Calculated distance to the site's neighbours and change in volume per atom for magnesium-doped crystals that contain gold

We calculated the distance to the site's neighbours and change in volume per atom of 9 magnesium-doped crystals that contain gold with PET-OMat-S. The calculations were run in UPET, and the results are collected in the table below.

```
crystal    crystal structure                      defect  mean distance to neighbours (Å)  change in volume (%)
K3Au3Sb2                R-3m  Mg-doped, cell of 32 atoms                            2.792                  0.88
NbAu3Te4               P-43m  Mg-doped, cell of 32 atoms                            2.784                  0.86
Au2PbP2                 Cmcm  Mg-doped, cell of 30 atoms                            2.540                  0.56
Au                       fcc  Mg-doped, cell of 27 atoms                            2.910                 -0.17
AgAu3             Cu3Au type  Mg-doped, cell of 32 atoms                            2.915                 -0.19
LuInAu2              Heusler  Mg-doped, cell of 32 atoms                            2.868                 -0.28
InAuSb2                  R3m  Mg-doped, cell of 28 atoms                            2.835                 -0.57
In7Au4Sn               P-43m  Mg-doped, cell of 24 atoms                            2.838                 -0.76
InAuGe2N4                I-4  Mg-doped, cell of 32 atoms                            2.184                 -0.78
```

No clear connection between the change in volume per atom and the distance to the site's neighbours can be seen in these data. Of the crystals listed, 4 contain indium. Their mean change in volume per atom is -0.60 %, while that of the others is 0.39 %. The change in volume per atom ranges from -0.78 % for Mg-doped InAuGe2N4 to 0.88 % for Mg-doped K3Au3Sb2.